Below are 7 films with (010) faces that contain tellurium with their ionisation energy, minimum direct gap and electron affinity. All values were calculated with LAK using VASP. The crystal structures were relaxed beforehand with r2SCAN.

| crystal | crystal structure | film | ionisation energy (eV) | minimum direct gap (eV) | electron affinity (eV) |
|---|---|---|---|---|---|
| MgCd2Te2Se(010) | Cm | 9.0 Å | 5.92 | 2.357 | 3.56 |
| Zn2BeTeS2(010) | Imm2 | 7.8 Å | 4.98 | 2.149 | 2.92 |
| BeCd4Te3Se2(010) | Cm | 6.5 Å | 5.72 | 2.094 | 3.62 |
| ZnBeHgTe3(010) | Cm | 8.5 Å | 5.32 | 1.984 | 3.34 |
| Cd3Te2Se(010) | Imm2 | 6.7 Å | 5.62 | 1.863 | 3.75 |
| Ge6TeSe5(010) | Cm | 11.9 Å | 5.07 | 1.267 | 4.03 |
| Ge2BiSbTe5(010) | Cm | 12.1 Å | 4.55 | 0.732 | 3.86 |

The largest minimum direct gap in the table belongs to MgCd2Te2Se(010) (2.357 eV), the smallest to Ge2BiSbTe5(010) (0.732 eV). As a rule, a larger minimum direct gap goes with a smaller electron affinity, though not in every case. MgCd2Te2Se(010) goes against this: its minimum direct gap is larger than that of Zn2BeTeS2(010) (2.357 eV against 2.149 eV), yet its electron affinity is larger (3.56 eV against 2.92 eV). Mean minimum direct gap: 2.105 eV for the 3 crystals that contain cadmium, 1.533 eV for the rest.